### Density of states near the Fermi level and net spin moment per atom of crystals of two elements

The following table gathers the density of states near the Fermi level and net spin moment per atom of 7 crystals of two elements. All values come from calculations with PBEsol, carried out in VASP 6.6.1. The starting point for these calculations was a set of structures already relaxed with LDA.

| crystal | DOS within 0.2 eV of the Fermi level (states/eV per atom) | net moment per atom (μB) |
|---|---|---|
| FeNi (R-3m) | 0.981 | 1.487 |
| NiAu (P6/mmm) | 0.993 | 0.246 |
| NiPd (R-3m) | 1.542 | 0.533 |
| Co2Pd (CdI2 type) | 0.829 | 1.237 |
| Ni6Pt (C2/m) | 1.596 | 0.570 |
| Cu2Cl3 (R-3c) | 0.758 | 0.198 |
| Co2B (I4/mcm) | 1.053 | 0.550 |

The net spin moment per atom does not appear to follow the density of states near the Fermi level in any clear way across this table. For the 4 crystals that contain nickel, the mean density of states near the Fermi level is 1.278 states/eV per atom, and for all the others it is 0.880 states/eV per atom.